## Point defects in crystals that contain arsenic: outward shift of the neighbours, maximum shift of a host atom and defect formation energy

The following 11 point defects in crystals that contain arsenic were calculated with LDA, using GPAW 26.7.0. For each crystal the table shows the outward shift of the neighbours, maximum shift of a host atom and defect formation energy.

```
crystal   crystal structure                                                                        defect  mean outward shift of neighbours (Å)  max. shift of a host atom (Å)  defect formation energy (eV)
Al2AsP                P-4m2                                                   P vacancy, cell of 63 atoms                                 -0.19                            0.2                           4.3
Al6As5P                P3m1                                    As vacancy (site 1 of 5), cell of 35 atoms                                 -0.30                            0.4                           3.9
GaAlAs2                  Cm                                    Al vacancy (site 3 of 3), cell of 23 atoms                                 -0.16                            0.2                           3.8
Al2GaAs3               P3m1                          As vacancy (next to 3 Al and 1 Ga), cell of 23 atoms                                 -0.22                            0.6                           3.7
AlGa4As5                 Cm                                    As vacancy (site 3 of 5), cell of 29 atoms                                 -0.30                            0.4                           3.6
GaBAsP                  R3m  B-on-As antisite, −1.2% biaxial strain in the (0001) plane, cell of 28 atoms                                 -0.31                            0.4                           2.5
In2AsP                P-4m2                                                  As vacancy, cell of 31 atoms                                 -0.36                            0.5                           2.5
K5AuAsP              P6_3mc                                                  Au vacancy, cell of 31 atoms                                 -0.21                            0.2                           2.2
AlBAs2                  R3m                                           As-on-Al antisite, cell of 28 atoms                                  0.11                            0.2                           2.1
Ga3InAs4              P-4m2                   Ga-on-As antisite (next to 2 Ga and 2 In), cell of 32 atoms                                 -0.01                            0.1                           1.6
GaAs            zinc blende                                           As-on-Ga antisite, cell of 32 atoms                                  0.12                            0.1                           1.5
```

The As-on-Ga antisite in GaAs has the largest outward shift of the neighbours in the table (0.12 Å), and the As vacancy in In2AsP the smallest (-0.36 Å). The maximum shift of a host atom and the outward shift of the neighbours tend to move in opposite directions here: a larger maximum shift of a host atom usually comes with a smaller outward shift of the neighbours.

Compare the As vacancy in Al2GaAs3 with the B-on-As antisite in GaBAsP. Although the As vacancy in Al2GaAs3 has the larger maximum shift of a host atom (0.6 Å versus 0.4 Å), its outward shift of the neighbours of -0.22 Å is larger than the -0.31 Å of the B-on-As antisite in GaBAsP. If we separate out the 5 crystals that contain phosphorus, their mean outward shift of the neighbours comes to -0.27 Å, against -0.08 Å for the rest.